### Computed surface energy and mean nearest-neighbour distance for films that contain palladium

The table lists the surface energy and mean nearest-neighbour distance of 10 films that contain palladium, calculated with PET-MAD-S 1.6 in UPET 0.3.1.

| crystal | crystal structure | film | surface energy (J/m²) | mean nearest-neighbour distance (Å) |
|---|---|---|---|---|
| Rb2AgPdF6(100) | I4/mmm | 6.1 Å | 0.446 | 2.177 |
| PdBi(10-10) | NiAs type | 11.1 Å | 0.674 | 2.801 |
| Ag2PdSn(100) | Pmn2_1 | 9.4 Å | 0.857 | 2.804 |
| AuPdSn2(11-20) | P-3m1 | 8.4 Å | 0.898 | 2.711 |
| PdGe(010) | Pnma | 7.2 Å | 1.178 | 2.470 |
| Ag3Pd(11-20) | P-6m2 | 8.5 Å | 1.235 | 2.765 |
| Pd4Se(001) | P-42_1c | 11.3 Å | 1.314 | 2.458 |
| ZnAlPd4(100) | Pmn2_1 | 8.1 Å | 1.604 | 2.527 |
| Al2Pd(311) | antifluorite | 5.3 Å | 1.674 | 2.465 |
| TaPd8(100) | I4/mmm | 16.5 Å | 1.895 | 2.704 |

Of the crystals listed, Ag2PdSn(100) has the largest mean nearest-neighbour distance, at 2.804 Å, and Rb2AgPdF6(100) the smallest mean nearest-neighbour distance, at 2.177 Å. In this table, the surface energy and the mean nearest-neighbour distance show no clear connection.